Below you will find 9 crystals of two elements. Their volume per atom and density were calculated with vdW-DF-cx, and VASP was the program used. The column with the mean atomic mass is worked out from the formula and is not an output of the calculations.

| crystal | structure | volume per atom (Å³) | density (g/cm³) | mean atomic mass (u) |
|---|---|---|---|---|
| GaP | wurtzite | 20.22 | 4.1 | 50.35 |
| TaN | NiAs type | 10.70 | 15.1 | 97.48 |
| YSb | rock salt | 28.88 | 6.1 | 105.33 |
| TiO2 | P4_2/mnm | 10.41 | 4.2 | 26.62 |
| InPd | rock salt | 19.76 | 9.3 | 110.62 |
| PtRh | rock salt | 16.65 | 14.9 | 149.00 |
| BN | Fmm2 | 8.86 | 2.3 | 12.41 |
| Au2Pb | cubic Laves | 21.13 | 15.7 | 200.38 |
| FeO | rock salt | 9.66 | 6.2 | 35.92 |

Next, compare density and mean atomic mass. In this table, a higher density usually goes along with a higher mean atomic mass. Not every pair follows it. Compare TaN and InPd: the density of TaN is 15.1 g/cm³, that of InPd is 9.3 g/cm³, but for the mean atomic mass we find 97.48 u for TaN and 110.62 u for InPd, so the mean atomic mass of TaN is lower. How can InPd be less dense than TaN when its atoms are heavier? Each atom takes up more room, 19.76 Å³ against 10.70 Å³. Since density is mean atomic mass over volume per atom, that difference in volume is what decides it.